### Computed defect formation energy and maximum shift of a host atom for a set of oxygen interstitials

For 12 oxygen interstitials I computed the defect formation energy and maximum shift of a host atom with MACE-MPA-0+D3(BJ) in MACE 0.3.16. The table gives the results.

| crystal | crystal structure | defect | defect formation energy (eV) | max. shift of a host atom (Å) |
|---|---|---|---|---|
| GaP | zinc blende | O interstitial, cell of 33 atoms | −1.2 | 0.451 |
| LiCu3O2 | R-3m | O interstitial, cell of 25 atoms | −0.3 | 0.592 |
| Sc3AlN4 | Pm-3m | O interstitial, cell of 33 atoms | 0.4 | 0.550 |
| CdBr2 | R-3m | O interstitial, cell of 37 atoms | 0.4 | 0.788 |
| MgZnO2 | R3m | O interstitial, cell of 29 atoms | 1.1 | 0.808 |
| Ba2ZrTiO6 | P4mm | O interstitial, cell of 31 atoms | 1.3 | 0.642 |
| SrSb2O6 | P-31m | O interstitial, cell of 28 atoms | 1.5 | 0.856 |
| K2TaNbO6 | Amm2 | O interstitial, cell of 31 atoms | 1.5 | 0.710 |
| BaSrTi2O6 | Cm | O interstitial, cell of 31 atoms | 1.6 | 0.850 |
| ZrHf3O8 | I-42m | O interstitial, cell of 25 atoms | 2.2 | 0.889 |
| HfGeO4 | I4_1/a | O interstitial, cell of 25 atoms | 2.5 | 0.843 |
| Si3GeO8 | Pmmm | O interstitial, cell of 37 atoms | 4.7 | 0.713 |

Of all entries, the O interstitial in ZrHf3O8 shows the largest maximum shift of a host atom, at 0.889 Å, while the smallest maximum shift of a host atom belongs to the O interstitial in GaP, at 0.451 Å. As a tendency, I see a larger maximum shift of a host atom in the crystals whose defect formation energy is higher. An exception to this tendency: the O interstitial in Si3GeO8 has a defect formation energy of 4.7 eV, above the 1.5 eV of the O interstitial in SrSb2O6, but its maximum shift of a host atom (0.713 Å) is smaller than that of the O interstitial in SrSb2O6 (0.856 Å). The O interstitial in Ba2ZrTiO6 and the O interstitial in CdBr2 are a further exception: the O interstitial in Ba2ZrTiO6 has the higher defect formation energy (1.3 eV against 0.4 eV), yet its maximum shift of a host atom is smaller than that of the O interstitial in CdBr2 (0.642 Å against 0.788 Å). Split by whether they contain oxygen, the crystals give mean maximum shifts of a host atom of 0.767 Å (the 9 that do) and 0.596 Å (the rest). I treat the defects as neutral and give their energies for exchange of atoms with the pure elements.